**Results for crystals of space group P3m1: minimum direct gaps**

The table below lists the minimum direct gaps of 9 crystals of space group P3m1, calculated with r2SCAN+D4 in VASP. The geometries come from an earlier relaxation with PBE+D3(BJ). The mean atomic mass needs no calculation, since it follows from the formula alone.

| crystal | minimum direct gap (eV) | mean atomic mass (u) |
|---|---|---|
| AgAuI2 | 1.1 | 140 |
| AgAuBr2 | 0.6 | 116 |
| Ga3InTe4 | 0.7 | 104 |
| Ga3InSe4 | 1.0 | 80 |
| AlGa2InSe4 | 1.3 | 75 |
| Ga4Se3S | 1.4 | 68 |
| AlBiS3 | 2.1 | 66 |
| Al4TeSe2S | 1.9 | 53 |
| Al2SeS | 2.8 | 41 |

If the crystals are compared in pairs, the one with the higher mean atomic mass usually has the smaller minimum direct gap. AgAuI2 and Ga3InTe4 go against this tendency. The mean atomic mass is higher for AgAuI2 (140 u) than for Ga3InTe4 (104 u), whereas the minimum direct gap of AgAuI2, 1.1 eV, is larger than that of Ga3InTe4, 0.7 eV.

The minimum direct gap ranges from 0.6 eV for AgAuBr2 to 2.8 eV for Al2SeS. For the 4 crystals that contain sulfur, the mean minimum direct gap comes to 2.0 eV. For all other crystals it is 0.9 eV.